The values in this table were calculated, not taken from elsewhere: elastic constant C33, mean nearest-neighbour distance, density and elastic constant C11 for 11 crystals that contain silicon, from SevenNet-l3i5 runs in SevenNet 0.13.0.

```
crystal      structure  C33 (GPa)  mean nearest-neighbour distance (Å)  density (g/cm³)  C11 (GPa)
HfTaSiC            R3m        270                                 2.35             11.2        265
CoIrSi2Ge2        R-3m        228                                 2.37              8.3        159
Co2Ni2SiGe        P3m1        321                                 2.34              8.3        320
CoNi2Ru3Si3      I-4m2        265                                 2.37              7.6        262
PdSi         NiAs type        227                                 2.52              7.0        151
ZrNbSiC            R3m        262                                 2.37              6.1        285
Zn4SiGeO8          I-4        165                                 1.79              4.8        157
Si2GeSn3          P3m1         87                                 2.56              4.7         78
Sc2CuSiN4        P-6m2        212                                 1.93              4.3        157
Mg2SiGeO6           R3        306                                 1.87              4.3        359
Si3Sn            P-4m2         91                                 2.45              3.5        113
```

There was a general tendency for a higher elastic constant C33 to go with a higher elastic constant C11. PdSi and Zn4SiGeO8 did not fit this. The elastic constant C33 of PdSi was higher (227 GPa against 165 GPa), but its elastic constant C11 was lower, 151 GPa against 157 GPa. Of all the crystals in the table, Mg2SiGeO6 came out with the highest elastic constant C11, 359 GPa, while Si2GeSn3 came out with the lowest elastic constant C11, 78 GPa.